Crystals that contain magnesium: maximum atomic spin moments

Calculations with SCAN, run in VASP, supply the maximum atomic spin moments of the 9 crystals that contain magnesium in the table. A prior relaxation with PBEsol supplies the crystal structures for these calculations. Unlike the other columns, the mean atomic mass needs no calculation, since the formula fixes it.

| crystal | structure | mean atomic mass (u) | max. spin moment of an atom (μB) |
|---|---|---|---|
| MgMn3Cd2Te6 | P4/mmm | 98.29 | 4.5 |
| MgFe2O4 | I4_1/amd | 28.57 | 4.1 |
| MgCr4NiO8 | F-43m | 29.93 | 2.9 |
| MgCrO2 | P4/mmm | 27.07 | 2.8 |
| MgCo4NiO8 | F-43m | 31.91 | 1.6 |
| MgGa6Co6 | P6/mmm | 61.25 | 1.5 |
| MgCuO2 | P-4m2 | 29.96 | 0.7 |
| Mg2Cu3O5 | I-4m2 | 31.92 | 0.6 |
| MgZn2CuO4 | P3m1 | 35.33 | 0.6 |

In this set, the maximum atomic spin moment does not follow the mean atomic mass in any recognizable way. A mean maximum atomic spin moment of 0.6 μB characterizes the 3 crystals that contain copper, while the remaining crystals average 2.9 μB.